This table holds 8 crystals that contain oxygen. Each row gives the volume per atom and density, calculated with PET-OMAD-S in UPET 0.3.1.

\begin{tabular}{lrrr}
\hline
crystal & structure & volume per atom (Å³) & density (g/cm³) \\
\hline
Ti3N2O3 & Cmcm & 11.26 & 4.047 \\
Mg4ZnO5 & I4/m & 9.45 & 4.262 \\
NbAlO4 & C2/m & 11.77 & 4.323 \\
NaNbO3 & P4mm & 12.43 & 4.380 \\
YNbO4 & P2\_1/c & 12.98 & 5.243 \\
Na2HgO2 & I4/mmm & 15.44 & 5.991 \\
BiVO4 & I4\_1/amd & 14.21 & 6.308 \\
Mo3O & P-31c & 13.02 & 9.687 \\
\hline
\end{tabular}

The volume per atom of Na2HgO2 is 15.44 Å³. This is the largest value here. The smallest value belongs to Mg4ZnO5, at 9.45 Å³. As a rule, a larger volume per atom comes with a higher density. The rule is a tendency, not a law.

Mo3O has a volume per atom of 13.02 Å³ and a density of 9.687 g/cm³. Na2HgO2 has a larger volume per atom, 15.44 Å³. Its density, 5.991 g/cm³, is nonetheless lower. This pair goes against the trend. Density follows from two numbers: the mean atomic mass and the volume per atom. Divide the first by the second. With u and Å³, multiply by 1.6605 for g/cm³. The volume per atom of YNbO4 is 12.98 Å³. The volume per atom of Mo3O is 13.02 Å³, nearly the same. Yet the density is 5.243 g/cm³ for YNbO4 and 9.687 g/cm³ for Mo3O.